Below you'll find 12 films that contain selenium with their mean nearest-neighbour distance and surface energy. These are calculated values. The method was PET-MAD-S 1.6+D3(BJ), run in UPET.

```
crystal          crystal structure    film  mean nearest-neighbour distance (Å)  surface energy (J/m²)
GaCuSe2(110)                 I-42d   5.9 Å                                 2.35                  0.575
PdPtSe2S2(001)              P2_1/c   8.4 Å                                 2.28                  0.853
CdHg4TeSe4(010)               Imm2   9.0 Å                                 2.62                  0.321
ZrHfSe4(010)                P2_1/m   4.0 Å                                 2.56                  0.491
Cd2SeS(11-20)                 P3m1   4.3 Å                                 2.49                  0.434
Bi2SeO2(101)                I4/mmm   3.7 Å                                 2.27                  0.572
Cd4HgTe4Se(100)               Imm2   9.1 Å                                 2.72                  0.363
TeSe(100)                       C2  16.5 Å                                 2.53                  0.523
ZnCd4Te4Se(100)              I-4m2   9.0 Å                                 2.68                  0.408
InCuSe2(110)                 I-42d   6.2 Å                                 2.41                  0.553
Zn5TeSeS3(100)                Imm2   4.0 Å                                 2.29                  0.500
Al2SeS(100)                 Pmn2_1   7.5 Å                                 2.28                  0.769
```

Crystals with a larger mean nearest-neighbour distance mostly have a lower surface energy. It is a tendency, not a strict rule. InCuSe2(110) is one case that doesn't fit. Its mean nearest-neighbour distance of 2.41 Å is larger than the 2.29 Å of Zn5TeSeS3(100). Its surface energy of 0.553 J/m² is higher than the 0.500 J/m² of Zn5TeSeS3(100). The mean nearest-neighbour distance hardly differs between Zn5TeSeS3(100) and Al2SeS(100) (2.29 Å and 2.28 Å). The surface energy does: 0.500 J/m² for Zn5TeSeS3(100), 0.769 J/m² for Al2SeS(100).